Crystals that contain sulfur: bulk modulus, Debye temperature and band gap

The table lists the bulk modulus, Debye temperature and band gap of 11 crystals that contain sulfur, calculated with PBE in GPAW 26.7.0. Only the mean atomic mass is taken from the formula. The calculations do not supply it.

| crystal | mean atomic mass (u) | bulk modulus (GPa) | elastic Debye temperature (K) | band gap (eV) |
|---|---|---|---|---|
| Pb2TeS (P4/mmm) | 144 | 43.84 | 194.41 | 0.000 |
| Hg4Te3S (P-43m) | 152 | 37.73 | 131.17 | 0.000 |
| WS3 (ReO3 type) | 70 | 96.55 | 337.23 | 0.000 |
| Cd2HgTe2S (P3m1) | 119 | 39.26 | 158.73 | 0.000 |
| Hg3TeSeS (P3m1) | 140 | 41.11 | 141.64 | 0.000 |
| Zn4SO3 (P-43m) | 43 | 109.28 | 379.51 | 0.421 |
| GeS (R3m) | 52 | 38.32 | 308.92 | 0.485 |
| GaInTeS (Pm) | 86 | 23.87 | 160.68 | 0.999 |
| Zn5CdSeS5 (P3m1) | 57 | 64.08 | 304.56 | 1.214 |
| AlAgSeS (I2_12_12_1) | 61 | 57.02 | 241.86 | 1.439 |
| KNa2PS4 (I-42m) | 31 | 22.79 | 242.14 | 2.585 |

Crystals with a higher mean atomic mass mostly have a lower Debye temperature. The tendency does not hold for WS3 against KNa2PS4. With a mean atomic mass of 70 u against 31 u, WS3 still has a Debye temperature of 337.23 K, which is higher than the 242.14 K of KNa2PS4. Of these, Zn4SO3 has the highest Debye temperature (379.51 K) and Hg4Te3S the lowest Debye temperature (131.17 K). For the 5 crystals that contain tellurium, the mean Debye temperature is 157.33 K. For the rest it is 302.37 K.